## The distance to the site's neighbours and change in volume per atom of point defects in crystals that contain nickel

We calculated the distance to the site's neighbours and change in volume per atom for 10 point defects in crystals that contain nickel with PET-OMat-S in UPET 0.3.1. The results are given in the table.

```
crystal   crystal structure                                           defect  mean distance to neighbours (Å)  change in volume (%)
Ni3Sn2S2               R-3m                       Ti-doped, cell of 28 atoms                            2.700                 −2.51
LuNiSb         half-Heusler                       Co-doped, cell of 24 atoms                            2.684                 −0.05
Ti3NiSi4                 Pm                                           25% As                            2.638                  1.94
HfNiSi2              Pmn2_1                                         12.5% Al                            2.634                  3.63
Ni7Pt                 Fm-3m                                         14.3% Au                            2.593                  7.30
GaNi6Si              P4/mmm                                         16.7% Pt                            2.573                  6.78
AlNi                   Cmmm  12.5% Pd, −2% biaxial strain in the (110) plane                            2.553                  1.60
Ni                      hcp                                         6.25% Pt                            2.546                  3.22
NiO               rock salt                                           25% Cu                            2.113                 −0.01
BaNiO2                 Cmcm                                         6.25% Al                            1.843                  0.14
```

The distance to the site's neighbours was largest for Ti-doped Ni3Sn2S2 and smallest for BaNiO2 with 6.25% Al, with values of 2.700 Å and 1.843 Å. Comparing the columns for distance to the site's neighbours and change in volume per atom revealed no clear tendency in either direction.